The table lists the electron affinity and minimum direct gap of 8 films with (110) faces, calculated with LDA in CP2K. All structures had been relaxed beforehand with PBE.

```
crystal         crystal structure             film  electron affinity (eV)  minimum direct gap (eV)
InN(110)              zinc blende            8.9 Å                    5.16                     0.46
BN(110)               zinc blende            6.4 Å                    4.79                     2.43
Pb2SeS(110)                  P4mm            9.2 Å                    4.09                     0.83
InSb(110)             zinc blende            9.4 Å                    4.09                     0.65
SiGe(110)             zinc blende  9.9 Å, H-capped                    3.24                     1.12
Cs2KScCl6(110)              Fm-3m            7.8 Å                    2.65                     3.97
CsTlICl(110)                 P4mm           14.1 Å                    2.37                     2.88
K2NaCl3(110)               I4/mmm            9.3 Å                    1.89                     4.56
```

- The electron affinity ranges from 1.89 eV for K2NaCl3(110) to 5.16 eV for InN(110).
- There is a tendency for the electron affinity to be smaller when the minimum direct gap is larger.
- BN(110) and Pb2SeS(110) go against this tendency. BN(110) has the larger minimum direct gap (2.43 eV against 0.83 eV), yet its electron affinity is larger: 4.79 eV against 4.09 eV.
- For the 3 entries that contain chlorine, the mean electron affinity comes to 2.30 eV. The other entries average 4.27 eV.